### Table of band gap, density and density of states near the Fermi level for crystals that contain scandium

We calculate the band gap, density and density of states near the Fermi level of 10 crystals that contain scandium with PBEsol, using Quantum ESPRESSO, and collect the results in the table below. Note the difference in origin: the calculations give the other values, while the formula gives the mean atomic mass. As a rule, PBEsol gives band gaps below the measured ones.

\begin{tabular}{lrrrr}
\hline
crystal & band gap (eV) & density (g/cm³) & DOS within 0.2 eV of the Fermi level (states/eV per atom) & mean atomic mass (u) \\
\hline
ScV3As5 (P-62m) & 0.0 & 4.64 & 0.806 & 63.6 \\
Sc2O (I4\_1/amd) & 0.0 & 3.88 & 0.759 & 35.3 \\
ScZrPt4 (F-43m) & 0.0 & 14.90 & 0.696 & 152.8 \\
MgSc2V2Cd (Cmmm) & 0.0 & 4.89 & 0.696 & 54.8 \\
ScAl2Sb3 (P-6m2) & 0.0 & 5.45 & 0.457 & 77.4 \\
ScAlAg2 (Heusler) & 0.0 & 6.93 & 0.385 & 71.9 \\
Sc3CoC4 (Immm) & 0.0 & 4.66 & 0.378 & 30.2 \\
ScInCu2 (Heusler) & 0.0 & 7.59 & 0.360 & 71.7 \\
ScB2 (P6/mmm) & 0.0 & 3.75 & 0.307 & 22.2 \\
MgScPtSi (P6\_3mc) & 0.0 & 7.02 & 0.290 & 73.1 \\
\hline
\end{tabular}

You can see a tendency for the mean atomic mass to be higher where the density is higher. ScInCu2 and ScAl2Sb3 go against the tendency. The density of ScInCu2 is higher (7.59 g/cm³, compared with 5.45 g/cm³), and still its mean atomic mass is lower: 71.7 u compared with 77.4 u. The volume per atom decides the comparison here. It reaches 23.57 Å³ in ScAl2Sb3 but only 15.69 Å³ in ScInCu2, so ScAl2Sb3 ends up less dense even with its heavier atoms. The density is highest for ScZrPt4, at 14.90 g/cm³, and lowest for ScB2, at 3.75 g/cm³.